**Density of states near the Fermi level, degree of spin polarisation near the Fermi level and maximum atomic spin moment for a set of crystals of space group P6_3/mmc**

For 14 crystals of space group P6_3/mmc, we calculated the density of states near the Fermi level, degree of spin polarisation near the Fermi level and maximum atomic spin moment with r2SCAN as implemented in VASP 6.6.1. The calculations do not provide the mean atomic mass. It is obtained from the formula of each crystal.

| crystal | DOS within 0.2 eV of the Fermi level (states/eV per atom) | mean atomic mass (u) | degree of spin polarisation (%) | max. spin moment of an atom (μB) |
|---|---|---|---|---|
| RbCuCl3 | 0.6 | 51 | 100 | 0.6 |
| MgVN2 | 0.2 | 26 | 70 | 0.9 |
| V3Ge | 0.8 | 56 | 27 | 0.3 |
| Cr2AlN | 0.4 | 36 | 4 | 2.4 |
| Fe3Ge | 0.5 | 60 | 22 | 2.6 |
| V3Si | 0.8 | 45 | 22 | 0.3 |
| FeGe | 0.8 | 64 | 48 | 2.6 |
| CrGe | 0.6 | 62 | 52 | 2.7 |
| Ni | 1.2 | 59 | 76 | 0.7 |
| InNi3 | 0.9 | 73 | 62 | 0.3 |
| Ti2Ag | 1.1 | 68 | 8 | 1.2 |
| Co2Sn | 1.5 | 79 | 77 | 1.7 |
| CoCu3 | 0.7 | 62 | 57 | 1.8 |
| RbCoCl3 | 1.1 | 50 | 100 | 2.6 |

The data give no clear sign that the maximum atomic spin moment depends on the density of states near the Fermi level. A mean maximum atomic spin moment of 0.5 μB is found for the 3 crystals that contain vanadium, while the other crystals average 1.7 μB.